## Crystals of four elements: density, formation energy and volume per atom

This page gathers density, formation energy and volume per atom for 11 crystals of four elements. None of these numbers are measured. They come from PBE calculations run in the unnamed code. Unlike the other columns, the mean atomic mass is taken from the formula and not from the calculations.

```
crystal      structure  density (g/cm³)  formation energy (eV/atom)  mean atomic mass (u)  volume per atom (Å³)
Mg2ZnAs2P4       P-42m             3.22                     -0.0547                 43.08                22.222
Al4SbAs2P          R3m             3.50                     -0.4031                 51.31                24.359
FeAgC2O6           R-3             4.18                     -1.1353                 28.37                11.280
Ca2TiRuO6       P4/mmm             4.58                     -2.3931                 32.51                11.775
NaCa2OsO6        Fm-3m             5.01                     -1.8101                 38.94                12.918
NaLaZr2O6           Cm             5.10                     -3.1444                 44.03                14.339
Nb4MoCN4           R3m             8.23                     -0.7189                 53.56                10.801
HfNb2VC4           R3m             8.73                     -0.6419                 57.91                11.014
PdPt5Si5Ge          Pm            11.90                     -0.5479                107.91                15.059
MnFe2Pd7Pt2       Pmm2            12.13                     -0.1733                108.48                14.850
Pd2Pt2SiGe       P-6m2            12.95                     -0.3245                117.29                15.034
```

Crystals with a higher mean atomic mass tend to have a higher density as well, though not in every case. Not every pair follows this. For Al4SbAs2P the mean atomic mass is 51.31 u and the density is 3.50 g/cm³. For NaCa2OsO6 they are 38.94 u and 5.01 g/cm³. So the higher mean atomic mass here comes with the lower density. For Al4SbAs2P the larger volume per atom decides the comparison. At 24.359 Å³ against 12.918 Å³ for NaCa2OsO6, it ends up less dense than NaCa2OsO6 despite its heavier atoms. We see the same kind of exception with Mg2ZnAs2P4 and FeAgC2O6. With 43.08 u, Mg2ZnAs2P4 has a higher mean atomic mass than FeAgC2O6 at 28.37 u, but Mg2ZnAs2P4 has a density of 3.22 g/cm³, which is lower than the 4.18 g/cm³ found for FeAgC2O6. Density is mean atomic mass over volume per atom, so heavier atoms can be outweighed by a larger volume. That is what happens for Mg2ZnAs2P4: its volume per atom is 22.222 Å³, against 11.280 Å³ for FeAgC2O6, and this makes it the less dense crystal. The 3 crystals that contain palladium have a mean density of 12.33 g/cm³. For the others the mean is 5.32 g/cm³. The density ranges from 3.22 g/cm³ for Mg2ZnAs2P4 up to 12.95 g/cm³ for Pd2Pt2SiGe.